Crystals that contain iron and their Fermi velocity, density of states near the Fermi level and net spin moment per atom

Listed here are 7 crystals that contain iron with their Fermi velocity, density of states near the Fermi level and net spin moment per atom. All values were calculated with PBE in SIESTA 5.4.2. Before these calculations, all structures had been relaxed with LDA.

```
crystal,structure,mean Fermi velocity (×10⁵ m/s),DOS within 0.2 eV of the Fermi level (states/eV per atom),net moment per atom (μB)
FeNi3,Cu3Au type,3.2,0.69,1.2
LiFeS2,P-3m1,1.3,0.83,0.2
FeCoNiPt,P4mm,2.9,1.02,1.4
Fe2CoNi,Pmmm,2.8,1.16,1.6
Mn2FeCo,Pmmm,2.2,1.19,1.6
FePt,CsCl type,3.3,1.31,1.7
FeNi,CsCl type,2.8,1.49,1.7
```

Crystals with a higher density of states near the Fermi level mostly have a larger net spin moment per atom as well. One case against the tendency: LiFeS2, with a higher density of states near the Fermi level than FeNi3 (0.83 states/eV per atom against 0.69 states/eV per atom), has a net spin moment per atom of 0.2 μB, which is smaller than the 1.2 μB of FeNi3.